# Exercise: work function, mean nearest-neighbour distance and density of states near the Fermi level for a set of films that contain silicon

The table below lists the work function, mean nearest-neighbour distance and density of states near the Fermi level of 10 films that contain silicon, all calculated with PBE in SIESTA.

| crystal | crystal structure | film | work function (eV) | mean nearest-neighbour distance (Å) | DOS within 0.2 eV of the Fermi level (states/eV per atom) |
|---|---|---|---|---|---|
| Na6SiTe(11-20) | P-6m2 | 13.3 Å | 2.23 | 3.0128 | 0.3 |
| BaY2Si3(100) | – | 8 Å, Y at the surface | 3.34 | 2.7944 | 1.1 |
| VSi2(0001) | P6_422 | 4.2 Å | 4.11 | 2.4610 | 0.8 |
| TiSi2(001) | Cmcm | 3.6 Å | 4.13 | 2.4792 | 0.7 |
| HgRu2Si(110) | P4/mmm | 6.2 Å | 4.33 | 2.5746 | 1.2 |
| W3Mo3Si2Ge4(10-10) | – | 8 Å, Si at the surface | 4.34 | 2.5120 | 0.7 |
| NiSi2(111) | fluorite | 15.7 Å | 4.51 | 2.3498 | 0.3 |
| Ni2SiGe(110) | Pmm2 | 4.6 Å | 4.55 | 2.3586 | 0.4 |
| PdPtSi2(100) | Pmn2_1 | 5.3 Å | 4.56 | 2.4197 | 0.5 |
| NiSi(010) | Pnma | 6.8 Å | 4.60 | 2.2838 | 0.4 |

The mean nearest-neighbour distance and the work function broadly move in opposite directions: the crystals with a larger mean nearest-neighbour distance are, for the most part, those with a smaller work function. This does not hold for every pair. Although the mean nearest-neighbour distance of HgRu2Si(110) (2.5746 Å) is larger than that of VSi2(0001) (2.4610 Å), the work function of HgRu2Si(110) is larger: 4.33 eV against 4.11 eV. Comparing PdPtSi2(100) with NiSi2(111) gives another exception. Although PdPtSi2(100) has the larger mean nearest-neighbour distance, at 2.4197 Å against 2.3498 Å, its work function of 4.56 eV is larger than the 4.51 eV found for NiSi2(111). Looking down the mean nearest-neighbour distance column, the values run from 2.2838 Å for NiSi(010) up to 3.0128 Å for Na6SiTe(11-20).